The table covers 6 point defects in crystals that contain antimony. Its columns give the maximum shift of a host atom and defect formation energy, computed with SevenNet-l3i5+D3(BJ) in SevenNet.

| crystal | crystal structure | defect | max. shift of a host atom (Å) | defect formation energy (eV) |
|---|---|---|---|---|
| ScSb3Te4Se2 | Pm | Te vacancy (site 2 of 4), cell of 29 atoms | 0.4 | 1.5 |
| LiSbTe2 | P-3m1 | Te vacancy, cell of 35 atoms | 0.2 | 1.5 |
| InSb | zinc blende | In interstitial, cell of 33 atoms | 2.7 | 1.2 |
| BiSbTeSe2 | R3m | Te-on-Bi antisite, cell of 35 atoms | 0.1 | 0.9 |
| BiSb3Te3S3 | R3m | S interstitial, cell of 31 atoms | 0.8 | 0.5 |
| Al3SbAs2 | P3m1 | F interstitial, cell of 37 atoms | 0.3 | -2.9 |

These crystals show no clear relation between maximum shift of a host atom and defect formation energy. Of all the crystals here, the In interstitial in InSb has the largest maximum shift of a host atom: 2.7 Å. At the other end sits the Te-on-Bi antisite in BiSbTeSe2, with 0.1 Å.

All defects here are neutral. Atoms are exchanged with the pure elements when computing their energies.